Band gaps across a set of crystals that contain tellurium

We have now calculated the band gaps for 9 crystals that contain tellurium, using PBEsol+D3 in GPAW 26.7.0, and the results are collected in the table. For the geometry, we relied on structures relaxed earlier with r2SCAN. The mean atomic mass is not a calculated result. It follows directly from the formula.

| crystal | mean atomic mass (u) | band gap (eV) |
|---|---|---|
| Al2CdTe4 (I-4) | 96.7 | 1.62 |
| Mg4Te3Se (P-4m2) | 69.9 | 2.09 |
| ZnCd2Hg3Te3S3 (Cm) | 114.2 | 0.00 |
| Cd5HgTe4Se2 (P3m1) | 119.2 | 0.00 |
| BaTe2O6 (Cmcm) | 54.3 | 1.95 |
| In2CuAsTe2 (I-4m2) | 103.9 | 0.00 |
| In4TeSeO4 (Cmmm) | 73.0 | 0.00 |
| Cd4Te3Se (P-43m) | 113.9 | 0.47 |
| MgZnCdTeSe2 (Cmc2_1) | 81.3 | 1.01 |

On the whole, the mean atomic mass goes down as the band gap goes up, although some crystals may not fit the trend. The trend does not hold for Cd4Te3Se compared with In4TeSeO4. With 0.47 eV against 0.00 eV, Cd4Te3Se has the larger band gap, but its mean atomic mass of 113.9 u is higher than that of In4TeSeO4, which is 73.0 u.